Table of electron affinity, ionisation energy and minimum direct gap for sheets that contain sulfur

This table lists the electron affinity, ionisation energy and minimum direct gap of 9 sheets that contain sulfur, as calculated with LDA in SIESTA. All calculations start from structures relaxed with r2SCAN+D3(BJ).

| crystal | form | electron affinity (eV) | ionisation energy (eV) | minimum direct gap (eV) |
|---|---|---|---|---|
| WMoSe2S2 | single layer | 4.262 | 5.8 | 1.55 |
| GaS | 4 layers | 3.950 | 5.7 | 1.89 |
| TiZnAs2S8 | 2 layers | 5.558 | 5.8 | 0.28 |
| ZrS2 | 3 layers | 5.511 | 6.5 | 1.50 |
| Zr2PtSnS8 | 2 layers | 5.645 | 6.6 | 0.97 |
| Sn3Se2S4 | 2 layers | 5.470 | 6.3 | 0.84 |
| InSb2S4Cl | single layer | 4.776 | 6.2 | 1.41 |
| ZrHfTiS6 | 2 layers | 5.686 | 6.3 | 1.00 |
| Pt2Sn3S10 | 2 layers | 5.102 | 6.5 | 1.50 |

The table shows a tendency for a larger minimum direct gap to go along with a smaller electron affinity. Not every pair follows this. For ZrHfTiS6, the minimum direct gap is larger than for TiZnAs2S8 (1.00 eV against 0.28 eV), but the electron affinity is larger (5.686 eV against 5.558 eV). The largest minimum direct gap in the table belongs to GaS (1.89 eV), the smallest to TiZnAs2S8 (0.28 eV).